Below are 14 films that contain niobium with their work function and mean nearest-neighbour distance, as calculated using GPAW with PBE.

| crystal | crystal structure | film | work function (eV) | mean nearest-neighbour distance (Å) |
|---|---|---|---|---|
| NbN(11-20) | WC type | 8.9 Å | 4.061 | 2.155 |
| NbW2(001) | I4/mmm | 4.8 Å | 3.942 | 2.678 |
| TaNbC2(11-20) | P-6m2 | 9.2 Å | 3.917 | 2.166 |
| Nb2GeSe(100) | Imm2 | 3.4 Å | 4.777 | 2.576 |
| NbReSi4(100) | C2/m | 7.9 Å | 4.812 | 2.549 |
| NbSi2(0001) | – | 13 Å, Nb at the surface | 4.043 | 2.584 |
| Nb3W2Mo(11-20) | P3m1 | 6.8 Å | 4.591 | 2.735 |
| Nb2W5Mo3(100) | – | 8 Å, Nb at the surface | 3.930 | 2.676 |
| NbMn(010) | Cmmm | 4.5 Å | 4.357 | 2.488 |
| HfNbC2(11-20) | R-3m | 9.7 Å | 3.625 | 2.176 |
| Nb2TeC(100) | Imm2 | 4.8 Å | 4.072 | 2.246 |
| TaNbAsP(010) | Pc | 14.5 Å | 4.154 | 2.530 |
| NbBi(110) | I4_1md | 8.2 Å | 3.826 | 2.691 |
| Nb3Ga2(100) | P4/mbm | 10.4 Å | 4.213 | 2.629 |

The largest work function in the table belongs to NbReSi4(100) (4.812 eV), the smallest to HfNbC2(11-20) (3.625 eV). Across these crystals, work function shows no clear dependence on mean nearest-neighbour distance. Mean work function: 3.871 eV for the 3 crystals that contain carbon, 4.246 eV for all others.